**Point defects in crystals that contain tungsten: defect formation energy, maximum shift of a host atom and maximum gap near the Fermi level**

PBE+D3(BJ) calculations in GPAW 26.7.0 supplied the defect formation energy, maximum shift of a host atom and maximum gap near the Fermi level of the 12 point defects in crystals that contain tungsten in the following table.

| crystal | crystal structure | defect | defect formation energy (eV) | max. shift of a host atom (Å) | max. gap near the Fermi level (eV) |
|---|---|---|---|---|---|
| WS2 | P6_3/mmc | Li interstitial, cell of 25 atoms | -0.39 | 0.941 | 0.82 |
| WMoSeS3 | P3m1 | Li interstitial, cell of 25 atoms | -0.70 | 0.077 | 0.77 |
| W2Mo2Se3S5 | Pm | Mo-on-W antisite (next to 4 S and 2 Se), cell of 24 atoms | -0.22 | 0.007 | 0.76 |
| WSeS | P-3m1 | Se-on-S antisite, cell of 24 atoms | 0.57 | 0.026 | 0.72 |
| W3MoSe8 | P-6m2 | Se vacancy (site 2 of 4), cell of 35 atoms | 3.18 | 0.087 | 0.68 |
| W2Se3S | Pmn2_1 | Se vacancy (site 3 of 3), cell of 23 atoms | 3.03 | 0.134 | 0.60 |
| WMoSe4 | P-6m2 | H interstitial, cell of 25 atoms | 1.04 | 0.055 | 0.51 |
| WTeS | P-3m1 | Li interstitial, −2.25% biaxial strain in the (0001) plane, cell of 25 atoms | -1.06 | 0.063 | 0.48 |
| WSe2 | P6_3/mmc | Se vacancy, +0.8% biaxial strain in the (0001) plane, cell of 23 atoms | 3.37 | 0.094 | 0.46 |
| WMoTeSe3 | P3m1 | Se vacancy (site 6 of 6), cell of 35 atoms | 3.24 | 0.134 | 0.40 |
| WMoO4 | P-6m2 | W vacancy, cell of 23 atoms | 5.20 | 0.121 | 0.36 |
| W3MoSe3S5 | Cm | S vacancy (site 5 of 5), cell of 23 atoms | 3.56 | 0.055 | 0.23 |

The largest maximum shift of a host atom belongs to the Li interstitial in WS2 (0.941 Å) and the smallest to the Mo-on-W antisite in W2Mo2Se3S5 (0.007 Å). Between defect formation energy and maximum shift of a host atom the table reveals no consistent trend. Averaged over the 9 crystals that contain selenium, the maximum shift of a host atom is 0.074 Å, against 0.375 Å for the others.

Each defect is neutral, and its energy is referred to the pure elements as the source or sink of atoms.